## A table of net spin moments per atom for crystals of three elements

This table gives calculated values of net spin moments per atom for 10 crystals of three elements. The calculations were done with WC in Quantum ESPRESSO. Note for beginners: the structures were not relaxed with the same method. That step was done beforehand with PBEsol. The mean atomic mass is included for comparison. It follows from the formula rather than from the calculations.

| crystal | structure | mean atomic mass (u) | net moment per atom (μB) |
|---|---|---|---|
| MnCoPd6 | P4/mmm | 94.05 | 0.950 |
| Mn2NiPd | I4/mmm | 68.75 | 2.186 |
| Co2PdB | Pnma | 58.77 | 0.642 |
| FeCo4Ni3 | P-6m2 | 58.46 | 1.371 |
| FeCo2Ni | Pmm2 | 58.10 | 1.570 |
| LaCrO3 | cubic perovskite | 47.78 | 0.597 |
| NiSb2O6 | P-31m | 44.25 | 0.222 |
| Zn2CuO3 | C2 | 40.38 | 0.000 |
| KCrF3 | cubic perovskite | 29.62 | 0.800 |
| NaMnO2 | P-1 | 27.48 | 0.000 |

As a rule, crystals with a higher mean atomic mass also have a larger net spin moment per atom, though there are exceptions. Compared with FeCo2Ni, MnCoPd6 has the higher mean atomic mass (94.05 u against 58.10 u), yet its net spin moment per atom of 0.950 μB is smaller than the 1.570 μB of FeCo2Ni. The mean atomic mass of Co2PdB is 58.77 u, very close to the 58.10 u of FeCo2Ni. Their net spin moment per atom, on the other hand, is quite different, at 0.642 μB and 1.570 μB. Averaged over the 4 crystals that contain oxygen, the net spin moment per atom is 0.205 μB, compared with 1.253 μB for the remaining crystals.